Below are the maximum atomic spin moments of 14 crystals that contain niobium, as calculated using PBEsol in SIESTA 5.4.2. The crystal structures were relaxed beforehand with PBE. The mean atomic mass column comes from the formula alone and involves no calculation.

```
crystal            max. spin moment of an atom (μB)  mean atomic mass (u)
Ti2NbVO8 (Immm)                               1.541                    31
NbVO4 (Imm2)                                  1.588                    35
NbVO4 (P-4m2)                                 1.724                    35
ZrTiNbO6 (P3m1)                               0.497                    36
Zr2TiNbO8 (P-4m2)                             0.367                    38
TaNbV2O8 (Immm)                               1.647                    42
TaNbV2O8 (Pm)                                 1.747                    42
TaNbV2O8 (C2/m)                               1.652                    42
NbFeS4 (Cmmm)                                 1.183                    46
ZrNbCrN3 (I4mm)                               2.583                    46
Nb4VN5 (I4/mmm)                               1.198                    49
Nb3Mn8Al (P3m1)                               0.926                    62
NbRuPb2O6 (I4/m)                              0.732                    70
NbMnSb2 (P-3m1)                               3.464                    98
```

No clear trend links mean atomic mass with maximum atomic spin moment across these crystals. At the top of the range for maximum atomic spin moment is NbMnSb2, with 3.464 μB. At the bottom is Zr2TiNbO8, with 0.367 μB.